Band gaps across a set of crystals that contain cadmium

The entries of the following table give the band gaps of 13 crystals that contain cadmium, as computed with r2SCAN in Quantum ESPRESSO. All structures entering these calculations had previously been relaxed with PBEsol. Of the quantities in the table, the mean atomic mass is the one that follows from the formula rather than from a calculation.

```
crystal    structure  mean atomic mass (u)  band gap (eV)
MgCdF4        P4/mmm                    35           4.60
CdF2        fluorite                    50           3.63
Mg3CdO4         Amm2                    31           2.21
CdZnS2         P-4m2                    60           1.89
CdZnS2          P3m1                    60           1.85
CdS         wurtzite                    72           1.52
CdHgPBr         Pmm2                   106           1.17
CdHgS2          P3m1                    94           0.45
CdO           P6_3mc                    64           0.00
CdAu3     Cu3Au type                   176           0.00
ScAlCdPt       F-43m                    95           0.00
CdAuP3          C2/m                    80           0.00
CaCd2S3         Cmmm                    60           0.00
```

Sorting the crystals by band gap reveals a general tendency for the mean atomic mass to be lower where the band gap is larger. Comparing CdHgPBr with CdO shows a departure from the tendency: CdHgPBr has the larger band gap (1.17 eV versus 0.00 eV) but the higher mean atomic mass (106 u versus 64 u).